**Formation energy, elastic constant C13 and mean nearest-neighbour distance computed for crystals that contain scandium**

Calculated values of formation energy, elastic constant C13 and mean nearest-neighbour distance for 9 crystals that contain scandium follow. Method: LDA, program: unnamed code.

```
crystal    structure  formation energy (eV/atom)  C13 (GPa)  mean nearest-neighbour distance (Å)
Sc2AlCo       P4/mmm                      -0.458         89                                 2.71
Sc4C3           R-3m                      -0.344         97                                 2.16
Sc3In2N5        R-3m                      -1.336        113                                 2.23
YScO3            R-3                      -3.873        114                                 2.08
ScGa2N3         P3m1                      -1.108        116                                 1.96
YScAl2O6          R3                      -3.548        124                                 1.95
YSc2AlO6          R3                      -3.699        126                                 1.98
ScAl2BiO6     P4/mmm                      -2.810        132                                 1.96
ScAlO3           R-3                      -3.613        133                                 1.90
```

Of all entries, ScAlO3 reaches the highest elastic constant C13 (133 GPa), while Sc2AlCo has the lowest (89 GPa). Where the mean nearest-neighbour distance is larger, the elastic constant C13 is usually lower. YSc2AlO6 and ScGa2N3 go against this: YSc2AlO6 has the larger mean nearest-neighbour distance (1.98 Å against 1.96 Å), yet its elastic constant C13 is higher, 126 GPa against 116 GPa. For the remaining entries the mean elastic constant C13 is 104 GPa, against 126 GPa for the 5 that contain oxygen.

Some of these crystals exist only on paper, and calculations of this kind do not show which of them can be made.